## Crystals that contain aluminium compared by formation energy and net spin moment per atom

For 6 crystals that contain aluminium, the table gives formation energy and net spin moment per atom. The values come from PBEsol calculations that I run in VASP 6.6.1. The mean atomic mass is taken from the formula, not from the calculations.

| crystal | structure | mean atomic mass (u) | formation energy (eV/atom) | net moment per atom (μB) |
|---|---|---|---|---|
| GdAlGa2O6 | Cm | 42.0 | -2.566 | 0.7 |
| Sc2AlFeO6 | R3 | 26.9 | -2.865 | 0.5 |
| Ce2TiAlO6 | P4/mmm | 45.1 | -3.223 | 0.3 |
| TiAlCo8W2 | P3m1 | 76.2 | -0.153 | 0.3 |
| AlCo4Ge3 | R3 | 60.1 | -0.374 | 0.1 |
| Al3CoNiCu | Pm | 43.7 | -0.513 | 0.1 |

As a rule, though not a strict one, a crystal with a higher mean atomic mass also has a higher formation energy. Compare Ce2TiAlO6 with GdAlGa2O6. The mean atomic mass is 45.1 u for Ce2TiAlO6 and 42.0 u for GdAlGa2O6. The formation energy is -3.223 eV/atom and -2.566 eV/atom. So Ce2TiAlO6 has the higher mean atomic mass and yet the lower formation energy. TiAlCo8W2 has the highest formation energy in the table, -0.153 eV/atom, and Ce2TiAlO6 the lowest, -3.223 eV/atom. The mean formation energy is -2.885 eV/atom among the crystals that contain oxygen (there are 3) and -0.347 eV/atom among the others.